# Calculated gap between filled and empty levels, change in volume per atom and distance to the site's neighbours, platinum-doped crystals

Here we collect gap between filled and empty levels, change in volume per atom and distance to the site's neighbours of 10 platinum-doped crystals, each value calculated with PBEsol using the unnamed plane-wave code.

```
crystal    crystal structure                      defect  gap between filled and empty levels (eV)  change in volume (%)  mean distance to neighbours (Å)
PbTiO3                  P4mm  Pt-doped, cell of 30 atoms                                     2.034                -2.394                           1.9858
BaNiO3                P6_3mc  Pt-doped, cell of 30 atoms                                     1.008                 2.900                           2.0106
CdSiP2                 I-42d  Pt-doped, cell of 40 atoms                                     0.447                -1.502                           2.3399
Ge3N4                 P6_3/m  Pt-doped, cell of 28 atoms                                     0.437                -0.506                           2.0060
Zr3Ni3Sb4              I-43d  Pt-doped, cell of 40 atoms                                     0.405                 1.156                           2.7292
InSb             zinc blende  Pt-doped, cell of 32 atoms                                     0.000                -1.847                           2.5649
SiC              zinc blende  Pt-doped, cell of 32 atoms                                     0.000                 1.702                           2.0451
Cu2ZnSnS4              I-42m  Pt-doped, cell of 40 atoms                                     0.000                 0.729                           2.3386
PbSe               rock salt  Pt-doped, cell of 32 atoms                                     0.000                -3.258                           2.6595
InCuSe2                I-42d  Pt-doped, cell of 32 atoms                                     0.000                -1.945                           2.4477
```

The distance to the site's neighbours and the change in volume per atom vary here without any clear connection.